The table covers 6 sheets that contain bismuth. Their electron affinity, ionisation energy and band gap were obtained from calculations with PBEsol+D3(BJ) in GPAW. Structure relaxation was done separately, with PBEsol, before these calculations.

| crystal | electron affinity (eV) | ionisation energy (eV) | band gap (eV) |
|---|---|---|---|
| BiSb3Te6 | 4.1 | 4.911 | 0.786 |
| BiSb3TeSe5 | 4.7 | 5.280 | 0.583 |
| BiSb3Se6 | 4.8 | 5.319 | 0.568 |
| AgBiCl4 | 4.6 | 6.017 | 1.449 |
| NaAgBi2Cl8 | 4.7 | 6.061 | 1.409 |
| NaBiCl4 | 4.8 | 7.545 | 2.776 |

- Crystals with a higher ionisation energy tend to have a larger band gap as well.
- BiSb3Se6 and BiSb3Te6 do not follow this: BiSb3Se6 has the higher ionisation energy (5.319 eV against 4.911 eV), but its band gap is smaller (0.568 eV against 0.786 eV).
- NaBiCl4 has the largest band gap in the table (2.776 eV), and BiSb3Se6 has the smallest band gap (0.568 eV).
- Averaged over the 3 crystals that contain chlorine, the band gap is 1.878 eV, against 0.646 eV for the rest.